In this exercise we work with 9 crystals that contain tantalum, whose Fermi velocity and volume per atom were computed at the optB88-vdW level in CP2K 2026.2.

```
crystal	structure	mean Fermi velocity (×10⁵ m/s)	volume per atom (Å³)
TaGe	zinc blende	3.797	25.14
TaS2	CdI2 type	5.141	19.69
TaAu2	I4/mmm	3.725	17.64
TaRu	CsCl type	3.417	15.90
TaN	zinc blende	3.954	13.33
HfTaN2	P-3m1	4.733	11.39
TaNbC2	R-3m	7.208	11.21
TaMoCN	R3m	5.557	10.90
TiTaC2	R-3m	6.709	10.65
```

As a rule, though not without exceptions, a larger volume per atom goes with a lower Fermi velocity in this table. TaGe runs against this trend. Its volume per atom is larger than that of TaRu (25.14 Å³ against 15.90 Å³), yet its Fermi velocity is higher (3.797 ×10⁵ m/s against 3.417 ×10⁵ m/s). TaS2 and TaN do not follow the tendency either. Here TaS2 has the larger volume per atom, at 19.69 Å³ against 13.33 Å³ for TaN, while its Fermi velocity is higher, with 5.141 ×10⁵ m/s against 3.954 ×10⁵ m/s.